**Point defects in crystals that contain oxygen: maximum gap near the Fermi level and maximum atomic spin moment**

The table lists the maximum gap near the Fermi level and maximum atomic spin moment of 11 point defects in crystals that contain oxygen. All values were calculated with PBE in VASP.

```
crystal     crystal structure                                      defect  max. gap near the Fermi level (eV)  max. spin moment of an atom (μB)
TiVO3                     R3c                  Sn-doped, cell of 40 atoms                               0.233                              1.89
CaMn2O4                  Fddd                  Co-doped, cell of 28 atoms                               0.233                              3.49
Li2NbCo3O8             P6_3mc         Nb-on-Co antisite, cell of 28 atoms                               0.475                              2.46
AlInO3                   Imma                                     16.7% N                               0.653                              0.54
MgZn3O4                 Pm-3m            F interstitial, cell of 33 atoms                               0.806                              0.42
In2CdO4                spinel                Cd vacancy, cell of 27 atoms                               0.821                              0.39
MgIn2O4                spinel                In vacancy, cell of 27 atoms                               1.538                              0.38
HfZn2SnO6                  R3  Zn vacancy (site 2 of 2), cell of 39 atoms                               2.574                              0.19
LiNbO3                    R-3                Nb vacancy, cell of 39 atoms                               2.611                              0.81
MgTi2O5                  Cmcm                Mg vacancy, cell of 47 atoms                               2.659                              0.21
YAlO3                    R-3c                                      25% Ba                               4.649                              0.20
```

A larger maximum gap near the Fermi level usually goes with a smaller maximum atomic spin moment in this table. Compare the Nb vacancy in LiNbO3 and the Cd vacancy in In2CdO4. The Nb vacancy in LiNbO3 has the larger maximum gap near the Fermi level, 2.611 eV against 0.821 eV. Its maximum atomic spin moment, 0.81 μB, is still larger than the 0.39 μB of the Cd vacancy in In2CdO4. The same break in the trend appears for the Mg vacancy in MgTi2O5 and the Zn vacancy in HfZn2SnO6. The maximum gap near the Fermi level of the Mg vacancy in MgTi2O5 (2.659 eV) is larger than that of the Zn vacancy in HfZn2SnO6 (2.574 eV). Even so, the maximum atomic spin moment of the Mg vacancy in MgTi2O5 (0.21 μB) is larger than that of the Zn vacancy in HfZn2SnO6 (0.19 μB).